### Minimum direct gaps of crystals of four elements: calculated values

The table lists the minimum direct gaps of 7 crystals of four elements, calculated with revPBE in GPAW. The calculations were carried out on structures relaxed with r2SCAN. The mean atomic mass in the table was obtained directly from the formula and not from the calculations.

```
crystal    structure  minimum direct gap (eV)  mean atomic mass (u)
LuHf2TaO8        I-4                     4.04                  70.1
In5PS4Cl2       Amm2                     1.09                  67.0
Hf2TaAlO8        I-4                     3.79                  57.7
K4ZnAsP          R3m                     1.10                  46.8
ScAlCu2O4       C2/m                     2.07                  32.9
Sc2BeP2S       P-6m2                     1.18                  32.2
Li5PS4Cl2       Amm2                     3.01                  22.1
```

- The largest minimum direct gap in the table was found for LuHf2TaO8, at 4.04 eV, and the smallest for In5PS4Cl2, at 1.09 eV.
- We found no systematic connection between the mean atomic mass and the minimum direct gap here.
- A mean minimum direct gap of 3.30 eV was found for the 3 crystals that contain oxygen, and one of 1.59 eV for the rest.